# Computed volume per atom, density and formation energy of selected crystals of three elements

For 12 crystals of three elements, volume per atom, density and formation energy were computed at the SevenNet-0 level using SevenNet and are summarized in the table.

```
crystal    structure  volume per atom (Å³)  density (g/cm³)  formation energy (eV/atom)
TiTaCo2         Pmm2                13.853            10.39                      -0.287
Al4Ni3Pt      P4/mmm                12.726             7.81                      -0.744
BiAsO4        P2_1/c                14.050             6.85                      -1.342
Sn3PbTe4       Pm-3m                33.627             6.63                      -0.346
MgZn3O4        Pm-3m                10.065             5.87                      -1.694
Zn2CdSb2       P-42m                27.697             5.84                       0.064
NbInO4          Cmmm                12.899             5.83                      -2.158
Sb4Te3Se3       C2/m                31.802             5.78                      -0.209
Y3NbO7          Cmcm                13.478             5.28                      -3.300
AlGa2As3          Cm                23.697             4.57                      -0.403
Mg3SO2         P-3m1                12.203             3.11                      -2.083
NaSrP          P-62m                25.588             3.06                      -0.794
```

In most cases the volume per atom is larger where the formation energy is higher. TiTaCo2 deviates from this trend: its formation energy (-0.287 eV/atom) exceeds that of NaSrP (-0.794 eV/atom), yet its volume per atom (13.853 Å³) is smaller than that of NaSrP (25.588 Å³). MgZn3O4 and Y3NbO7 also depart from the trend. MgZn3O4 has the higher formation energy (-1.694 eV/atom against -3.300 eV/atom), but its volume per atom is smaller than that of Y3NbO7 (10.065 Å³ against 13.478 Å³). Crystals that contain oxygen (5 in total) show a mean formation energy of -2.115 eV/atom, compared with -0.388 eV/atom for the others. Among the listed crystals, formation energy is highest for Zn2CdSb2 (0.064 eV/atom) and lowest for Y3NbO7 (-3.300 eV/atom).